Calculations with PBEsol in the unnamed code give the Drude plasma energy, Fermi velocity and maximum zone-centre phonon frequency without LO shift of 7 crystals of two elements. The table collects the results.

```
crystal,structure,Drude plasma energy (eV),mean Fermi velocity (×10⁵ m/s),"max. phonon at Γ, no LO shift (cm⁻¹)"
CuPt,R-3m,7.083,7.40,244.2
BeNi,CsCl type,6.532,4.30,499.9
ScPt3,Cu3Au type,4.893,3.92,233.8
TaCu2,P6/mmm,4.863,5.27,259.8
TiCu3,Fm-3m,4.308,3.35,274.4
TaAu2,I4/mmm,4.292,3.86,150.6
Zr2N,CdI2 type,4.056,2.57,508.9
```

Of all entries, CuPt has the highest Fermi velocity (7.40 ×10⁵ m/s). At the other end stands Zr2N, with 2.57 ×10⁵ m/s. A trend is visible. Crystals with a higher Fermi velocity mostly show a higher Drude plasma energy. TaCu2 is an exception. Its Fermi velocity is higher than that of BeNi (5.27 ×10⁵ m/s against 4.30 ×10⁵ m/s). Yet its Drude plasma energy, 4.863 eV, is lower than that of BeNi, 6.532 eV. Of the crystals listed, 3 contain copper. Their mean Fermi velocity is 5.34 ×10⁵ m/s. The mean for the remainder is 3.66 ×10⁵ m/s.